**Calculated values for films with (11-20) faces, electron affinity, ionisation energy and band gap**

For 6 films with (11-20) faces we calculated the electron affinity, ionisation energy and band gap with rev-vdW-DF2, using CP2K. The results are collected in the table below. The structures used here were first relaxed with r2SCAN. The tabulated values were then calculated on those fixed structures.

| crystal | crystal structure | film | electron affinity (eV) | ionisation energy (eV) | band gap (eV) |
|---|---|---|---|---|---|
| AlBN2(11-20) | R3m | 5.7 Å | 2.8 | 5.523 | 2.679 |
| Ga2In2AsN3(11-20) | R3m | 3.5 Å | 4.0 | 5.593 | 1.567 |
| Ge3Sn2Te4Se(11-20) | R3m | 4.3 Å | 4.1 | 4.939 | 0.883 |
| In5As4P(11-20) | R3m | 8.6 Å | 4.2 | 5.071 | 0.858 |
| Si3Ge2C(11-20) | P3m1 | 3.6 Å | 4.4 | 5.013 | 0.628 |
| Sc3AlN4(11-20) | R-3m | 7.8 Å | 3.3 | 3.590 | 0.243 |

The highest ionisation energy in the table belongs to Ga2In2AsN3(11-20), and the lowest ionisation energy belongs to Sc3AlN4(11-20). The table shows a positive tendency between band gap and ionisation energy. A larger band gap mostly comes with a higher ionisation energy. When AlBN2(11-20) and Ga2In2AsN3(11-20) are compared, the tendency is reversed: AlBN2(11-20) has the larger band gap, 2.679 eV against 1.567 eV, yet its ionisation energy is lower, 5.523 eV against 5.593 eV.